Calculated values of the band gaps are given below for 15 crystals that contain calcium. They were obtained with DD-RSH-CAM, using VASP 6.6.1. The geometries had been obtained in advance by relaxation with HSE06. Unlike the other quantities, the mean atomic mass follows from the formula and is not a calculated result.

| crystal | structure | mean atomic mass (u) | band gap (eV) |
|---|---|---|---|
| SrCaF4 | P4/mmm | 33.9 | 13.1 |
| CaSiO3 | cubic perovskite | 23.2 | 7.4 |
| Ca2GeO4 | I4/mmm | 31.0 | 6.6 |
| Ca2HfO4 | I4/mmm | 46.1 | 6.3 |
| Ca2ZrO4 | I4/mmm | 33.6 | 6.0 |
| Ca2SnO4 | I4/mmm | 37.6 | 5.9 |
| CaMg2S3 | P-3m1 | 30.8 | 4.4 |
| CaNbNO2 | P4mm | 35.8 | 4.1 |
| Ca2Mg4Se3S3 | P2/m | 42.5 | 3.9 |
| Ca2PbO4 | I4/mmm | 50.2 | 3.8 |
| CaMg2Se3 | P-3m1 | 54.3 | 3.5 |
| CaHfN2 | P4/nmm | 61.6 | 3.1 |
| CaWS4 | I4_1/a | 58.7 | 2.0 |
| CaSe | CsCl type | 59.5 | 1.7 |
| CaSiAs2 | I-42d | 54.5 | 1.5 |

The band gap and the mean atomic mass are broadly related in the opposite sense, a larger band gap usually going with a lower mean atomic mass. An exception is provided by SrCaF4 and CaMg2S3. The band gap is larger for SrCaF4, at 13.1 eV compared with 4.4 eV, yet the mean atomic mass of SrCaF4 is higher, at 33.9 u compared with 30.8 u. A similar exception is presented by Ca2HfO4 relative to CaNbNO2. The band gap of Ca2HfO4 is larger (6.3 eV against 4.1 eV), while its mean atomic mass is higher, with 46.1 u compared with 35.8 u. In the series Ca2GeO4 6.6 eV, Ca2SnO4 5.9 eV, Ca2PbO4 3.8 eV, in which a single element is replaced by the next one down its group, the band gap falls at each step. The band gap ranges from 1.5 eV for CaSiAs2 to 13.1 eV for SrCaF4.